Films that contain arsenic and their surface energy and band gap

The surface energy and band gap of 19 films that contain arsenic were computed with PBEsol in GPAW. The table collects the results.

```json
[
  {"crystal": "CuAsS(010)", "crystal structure": "Pnma", "film": "7.5 Å", "surface energy (J/m²)": 0.509, "band gap (eV)": 0.00},
  {"crystal": "Ti4ZnAs4Se(001)", "crystal structure": "I4/mmm", "film": "7.6 Å", "surface energy (J/m²)": 0.752, "band gap (eV)": 0.00},
  {"crystal": "As3P(10-11)", "crystal structure": "R-3m", "film": "5.4 Å", "surface energy (J/m²)": 0.304, "band gap (eV)": 0.00},
  {"crystal": "BaNi2As2(001)", "crystal structure": "C2/m", "film": "7.8 Å", "surface energy (J/m²)": 0.731, "band gap (eV)": 0.00},
  {"crystal": "TaAs2(001)", "crystal structure": "C2/m", "film": "6.7 Å", "surface energy (J/m²)": 2.070, "band gap (eV)": 0.00},
  {"crystal": "NbAs(100)", "crystal structure": "I4_1md", "film": "6.9 Å", "surface energy (J/m²)": 2.486, "band gap (eV)": 0.00},
  {"crystal": "Ca3Ag3AsP2(10-10)", "crystal structure": "P-62m", "film": "6.0 Å", "surface energy (J/m²)": 1.119, "band gap (eV)": 0.00},
  {"crystal": "NiAs(11-20)", "crystal structure": "NiAs type", "film": "3.6 Å", "surface energy (J/m²)": 0.809, "band gap (eV)": 0.00},
  {"crystal": "BaRh2As2(101)", "crystal structure": "I4/mmm", "film": "3.8 Å", "surface energy (J/m²)": 1.084, "band gap (eV)": 0.00},
  {"crystal": "Ba3LaAs2(100)", "crystal structure": "Immm", "film": "9.3 Å", "surface energy (J/m²)": 0.410, "band gap (eV)": 0.00},
  {"crystal": "TaAsP(100)", "crystal structure": "C2/m", "film": "15.9 Å", "surface energy (J/m²)": 1.835, "band gap (eV)": 0.00},
  {"crystal": "Co2AsI(11-20)", "crystal structure": "P-6m2", "film": "5.4 Å", "surface energy (J/m²)": 0.643, "band gap (eV)": 0.00},
  {"crystal": "In3As2P(010)", "crystal structure": "Imm2", "film": "19.2 Å", "surface energy (J/m²)": 0.559, "band gap (eV)": 0.51},
  {"crystal": "Al6SbAsP4(010)", "crystal structure": "Cm", "film": "11.9 Å", "surface energy (J/m²)": 0.976, "band gap (eV)": 0.56},
  {"crystal": "BaZn2As2(101)", "crystal structure": "I4/mmm", "film": "7.8 Å", "surface energy (J/m²)": 0.634, "band gap (eV)": 0.57},
  {"crystal": "GaAs(110)", "crystal structure": "zinc blende", "film": "22.0 Å", "surface energy (J/m²)": 0.689, "band gap (eV)": 0.74},
  {"crystal": "AlGa2As3(010)", "crystal structure": "Imm2", "film": "18.1 Å", "surface energy (J/m²)": 0.673, "band gap (eV)": 0.80},
  {"crystal": "Al3As2P(100)", "crystal structure": "I-4m2", "film": "7.9 Å", "surface energy (J/m²)": 0.851, "band gap (eV)": 1.08},
  {"crystal": "Al5As4P(010)", "crystal structure": "Cm", "film": "4.0 Å", "surface energy (J/m²)": 0.693, "band gap (eV)": 1.91}
]
```

In this set, the band gap does not follow the surface energy in any clear way. GaAs(110) and Al5As4P(010) are close in surface energy (0.689 J/m², 0.693 J/m²) but not in band gap (0.74 eV, 1.91 eV).